### Worked example: the mean nearest-neighbour distance and density of crystals that contain tellurium

For 10 crystals that contain tellurium, the mean nearest-neighbour distance and density were computed with PBE. The program used was VASP 6.6.1. The table summarises the results.

```
crystal          structure  mean nearest-neighbour distance (Å)  density (g/cm³)
Bi5Sb3Te3Se3            Cm                               2.9767            7.284
MgZnCd2Te4            Amm2                               2.7610            5.031
ZnCd2HgTe4             I-4                               2.7560            6.012
InCuTeS         I2_12_12_1                               2.4722            5.333
Ba3Zn3AsPTeO14          P3                               1.8975            5.006
Hg2TeSe             P4/mmm                               2.9842            9.403
In2Cu2TeSe2S            C2                               2.4429            5.419
LuGa3Te4              I422                               2.9309            6.937
BiTe             rock salt                               3.2522            8.124
Na6SbPTe8             Amm2                               2.8645            4.246
```

There is a general tendency for the density to be higher where the mean nearest-neighbour distance is larger. Not every crystal fits this picture. For Na6SbPTe8 the mean nearest-neighbour distance is 2.8645 Å, which is larger than the 2.4429 Å of In2Cu2TeSe2S, but for In2Cu2TeSe2S the density is 5.419 g/cm³, and that of Na6SbPTe8, 4.246 g/cm³, is lower.